# Ionisation energy, minimum direct gap and electron affinity across films with (11-20) faces

We calculated the ionisation energy, minimum direct gap and electron affinity of 6 films with (11-20) faces with MS2, using GPAW, and collected the results in the table below. The structures come from an earlier relaxation with r2SCAN.

| crystal | crystal structure | film | ionisation energy (eV) | minimum direct gap (eV) | electron affinity (eV) |
|---|---|---|---|---|---|
| Al2GaAs3(11-20) | P3m1 | 8.0 Å | 5.50 | 1.66 | 4.12 |
| AlGa4As5(11-20) | R3m | 8.1 Å | 5.26 | 1.70 | 4.05 |
| In2SbAs(11-20) | P3m1 | 4.4 Å | 5.26 | 1.61 | 3.65 |
| SiGe(11-20) | wurtzite | 7.9 Å, H-capped | 5.04 | 2.55 | 2.91 |
| SiGe3(11-20) | R3m | 7.9 Å, H-capped | 4.74 | 1.51 | 3.24 |
| Ba2Li2CS(11-20) | P-6m2 | 8.3 Å | 2.29 | 0.28 | 2.02 |

The highest ionisation energy belongs to Al2GaAs3(11-20) (5.50 eV), the lowest ionisation energy to Ba2Li2CS(11-20) (2.29 eV). On the whole, the electron affinity and the ionisation energy rise together, though not in every case. SiGe3(11-20) and SiGe(11-20) are an exception. SiGe3(11-20) has a larger electron affinity than SiGe(11-20) (3.24 eV and 2.91 eV), but a lower ionisation energy (4.74 eV and 5.04 eV).